# Calculated electron affinity, ionisation energy and minimum direct gap for films with (100) faces that contain oxygen

I ran r2SCAN calculations in VASP for 6 films with (100) faces that contain oxygen and collected their electron affinity, ionisation energy and minimum direct gap in the table below. The structures were relaxed beforehand with PBEsol, not with the method used here.

\begin{tabular}{lrrrrr}
\hline
crystal & crystal structure & film & electron affinity (eV) & ionisation energy (eV) & minimum direct gap (eV) \\
\hline
AgIO4(100) & I-42m & 10.4 Å & 6.30 & 6.93 & 0.69 \\
SnO2(100) & P4\_2/mnm & 7.2 Å & 6.30 & 8.34 & 2.24 \\
GeO2(100) & rutile & 11.1 Å & 6.13 & 8.85 & 2.72 \\
TiO2(100) & rutile & 9.2 Å & 5.27 & 8.09 & 2.82 \\
Zn2GeSn2O8(100) & C2/m & 5.2 Å & 4.69 & 7.44 & 2.77 \\
NbGaO4(100) & C2/m & 11.9 Å & 4.32 & 8.03 & 3.84 \\
\hline
\end{tabular}

Sorting by minimum direct gap roughly reverses the order by electron affinity, since larger minimum direct gaps tend to come with smaller electron affinities. One pair that does not fit is TiO2(100) (minimum direct gap 2.82 eV, electron affinity 5.27 eV) and Zn2GeSn2O8(100) (minimum direct gap 2.77 eV, electron affinity 4.69 eV). The minimum direct gap of TiO2(100) is larger, and still its electron affinity is larger. The minimum direct gap is almost equal for GeO2(100) and Zn2GeSn2O8(100), 2.72 eV against 2.77 eV, yet the electron affinity differs clearly, 6.13 eV against 4.69 eV.